# A survey of band gap, volume per atom and density in crystals that contain lutetium

For 15 crystals that contain lutetium, the band gap, volume per atom and density were calculated with PBE, using SIESTA. The results are collected in the table that follows. No calculation was needed for the mean atomic mass, which is fixed by the composition of each crystal.

| crystal | band gap (eV) | volume per atom (Å³) | mean atomic mass (u) | density (g/cm³) |
|---|---|---|---|---|
| RbLuMg4Sb4 (P2/m) | 0.3 | 30.07 | 84.47 | 4.67 |
| LuAlAu (half-Heusler) | 0.0 | 23.05 | 132.97 | 9.58 |
| Lu2Zn4CoPb4 (Pmm2) | 0.0 | 21.91 | 136.29 | 10.33 |
| Lu3PbS4 (Pm-3m) | 0.0 | 21.55 | 107.54 | 8.29 |
| LuScGaAu (F-43m) | 0.0 | 20.77 | 121.65 | 9.72 |
| LaLuRu6Si4 (P6/mmm) | 0.0 | 16.54 | 86.05 | 8.64 |
| La2LuYO6 (Pm) | 4.0 | 15.06 | 63.77 | 7.03 |
| LuAl6Cu6 (Immm) | 0.0 | 14.54 | 55.24 | 6.31 |
| LuYO3 (P3m1) | 4.1 | 13.42 | 62.37 | 7.72 |
| LaLuTa2O8 (P2) | 3.9 | 13.24 | 66.98 | 8.40 |
| NaLuO2 (I4_1/amd) | 3.8 | 13.20 | 57.49 | 7.23 |
| Lu2AlGaO6 (Cm) | 3.0 | 13.12 | 54.26 | 6.87 |
| LuAlGa2O6 (Cm) | 2.4 | 11.94 | 43.74 | 6.08 |
| LaLuAl2O6 (R32) | 4.8 | 10.74 | 46.38 | 7.17 |
| LuAl2BiO6 (P4/mmm) | 2.3 | 10.56 | 53.39 | 8.39 |

Broadly speaking, mean atomic mass and volume per atom increase together in this table. One departure from the rule concerns LuScGaAu and RbLuMg4Sb4. Although LuScGaAu has the higher mean atomic mass (121.65 u, compared with 84.47 u), its volume per atom of 20.77 Å³ is smaller than the 30.07 Å³ of RbLuMg4Sb4. A close match in mean atomic mass does not guarantee a close match in volume per atom. RbLuMg4Sb4 and LaLuRu6Si4 lie at 84.47 u and 86.05 u in the one, yet at 30.07 Å³ and 16.54 Å³ in the other. Averaged over the 8 crystals that contain oxygen, the volume per atom is 12.66 Å³. For the remainder, the average is 21.20 Å³.